## Crystals of space group P2 compared by density and mean nearest-neighbour distance

We calculated the density and mean nearest-neighbour distance of 13 crystals of space group P2 with PET-MAD-S 1.6, using UPET 0.3.1, and collect the values below. The mean atomic mass is not a result of the calculations. It follows directly from the formula.

```json
[
  {"crystal": "TaNbAl4", "mean atomic mass (u)": 63.6, "density (g/cm³)": 6.390, "mean nearest-neighbour distance (Å)": 2.698},
  {"crystal": "NbAl4Mo", "mean atomic mass (u)": 49.5, "density (g/cm³)": 5.164, "mean nearest-neighbour distance (Å)": 2.651},
  {"crystal": "TiTaNbSi6", "mean atomic mass (u)": 54.5, "density (g/cm³)": 6.369, "mean nearest-neighbour distance (Å)": 2.547},
  {"crystal": "HfTiMoSi6", "mean atomic mass (u)": 54.5, "density (g/cm³)": 6.337, "mean nearest-neighbour distance (Å)": 2.541},
  {"crystal": "TiVMoSi6", "mean atomic mass (u)": 40.4, "density (g/cm³)": 5.116, "mean nearest-neighbour distance (Å)": 2.496},
  {"crystal": "AlCuMo2S8", "mean atomic mass (u)": 44.9, "density (g/cm³)": 4.074, "mean nearest-neighbour distance (Å)": 2.309},
  {"crystal": "AlGa2InP2N2", "mean atomic mass (u)": 46.4, "density (g/cm³)": 4.699, "mean nearest-neighbour distance (Å)": 2.106},
  {"crystal": "ZnCdW2O8", "mean atomic mass (u)": 56.1, "density (g/cm³)": 7.932, "mean nearest-neighbour distance (Å)": 1.883},
  {"crystal": "AlAuMo2O8", "mean atomic mass (u)": 45.3, "density (g/cm³)": 6.736, "mean nearest-neighbour distance (Å)": 1.867},
  {"crystal": "AlAgMo2O8", "mean atomic mass (u)": 37.9, "density (g/cm³)": 5.680, "mean nearest-neighbour distance (Å)": 1.856},
  {"crystal": "V2GaInO8", "mean atomic mass (u)": 34.5, "density (g/cm³)": 5.550, "mean nearest-neighbour distance (Å)": 1.818},
  {"crystal": "HfSiO4", "mean atomic mass (u)": 45.1, "density (g/cm³)": 4.551, "mean nearest-neighbour distance (Å)": 1.704},
  {"crystal": "TiSi3Sn2O12", "mean atomic mass (u)": 31.2, "density (g/cm³)": 3.402, "mean nearest-neighbour distance (Å)": 1.685}
]
```

ZnCdW2O8 reaches the highest density in the table (7.932 g/cm³), while TiSi3Sn2O12 has the lowest (3.402 g/cm³). In most pairs of crystals, the one with the higher mean atomic mass also has the higher density. AlGa2InP2N2 and AlAgMo2O8 go against this tendency. AlGa2InP2N2 has the higher mean atomic mass (46.4 u against 37.9 u), yet its density, 4.699 g/cm³, is lower than that of AlAgMo2O8, 5.680 g/cm³. A volume per atom of 16.4 Å³ for AlGa2InP2N2, against 11.1 Å³ for AlAgMo2O8, explains why AlGa2InP2N2 is the less dense crystal even though its atoms are heavier.